Calculated density and volume per atom of crystals of space group P-1

Below are 17 crystals of space group P-1 with their density and volume per atom, as calculated in the unnamed code with rVV10.

```
crystal           density (g/cm³)  volume per atom (Å³)
InTe                        6.022                  33.4
MnSb2F12                    4.181                  13.9
HgH4C3Br2N                  4.094                  15.3
C4S3Br4                     3.135                  22.3
SnAs2H22C16Br6F2            2.506                  13.5
As2H2C9S2Cl2                2.432                  15.9
H2SeC6S2Cl2                 2.326                  15.8
AsH2C8SF3                   2.311                  12.6
TeH5C5N3                    2.311                  12.0
HgH14C14N2Cl2O              2.225                  10.9
H2C7S6                      2.034                  15.2
CdH14C14N2Cl2O              1.829                  10.9
ZnH14C14N2Cl2O              1.673                  10.6
H6C13S4                     1.670                  12.6
H12C22SN2O2                 1.582                   9.9
H12C20S                     1.417                  10.1
H16C11S2                    1.388                   8.8
```

On the whole, the density and the volume per atom go up together: a higher density tends to come with a larger volume per atom. The trend breaks for MnSb2F12 and As2H2C9S2Cl2. MnSb2F12 has a density of 4.181 g/cm³ and As2H2C9S2Cl2 one of 2.432 g/cm³, yet the volume per atom is 13.9 Å³ for MnSb2F12 and 15.9 Å³ for As2H2C9S2Cl2, so smaller for MnSb2F12.

Keep in mind that density is just mean atomic mass over volume per atom. Using u and Å³, the conversion factor to g/cm³ is 1.6605. The density increases steadily as we step down the group: ZnH14C14N2Cl2O 1.673 g/cm³, CdH14C14N2Cl2O 1.829 g/cm³, HgH14C14N2Cl2O 2.225 g/cm³.

Not every crystal in this list is necessarily one that can be made, since calculations of this kind don't show that, and some exist only on paper.